Calculations with PBEsol, run in Quantum ESPRESSO, provide the band gap and formation energy of the 11 crystals that contain oxygen in the table below. We take the mean atomic mass from the chemical formula. No calculation is needed for it.

```
crystal             band gap (eV)  mean atomic mass (u)  formation energy (eV/atom)
LiFeNO4 (Pnma)              0.000                 20.11                       -0.80
Li5SbO (F-43m)              0.818                 24.64                       -0.92
ZnCdO2 (I4_1/amd)           0.000                 52.45                       -1.17
VRuO3 (R3c)                 0.000                 40.00                       -1.68
MnCrO4 (P2_1/m)             0.000                 28.49                       -1.83
TiAlBi2O6 (P4/mmm)          0.000                 58.88                       -2.08
SnSiO4 (I4_1md)             2.373                 35.13                       -2.15
KLi4TaO5 (P-1)              4.613                 29.80                       -2.35
ZrHfSn2O6 (P4/mmm)          1.702                 60.31                       -2.43
K2BaMgP2O8 (P-3m1)          5.426                 30.70                       -2.66
ZrHf3O8 (P2_1)              3.805                 62.89                       -3.60
```

Of all entries, LiFeNO4 has the highest formation energy, at -0.80 eV/atom, and ZrHf3O8 the lowest formation energy, at -3.60 eV/atom. As a rule, the formation energy is lower where the band gap is larger.

Compare Li5SbO with MnCrO4: the band gap is 0.818 eV for Li5SbO and 0.000 eV for MnCrO4, while the formation energy is -0.92 eV/atom and -1.83 eV/atom. So the crystal with the larger band gap here has the higher formation energy. On average, the formation energy is -1.36 eV/atom for the 3 crystals that contain lithium and -2.20 eV/atom for the rest.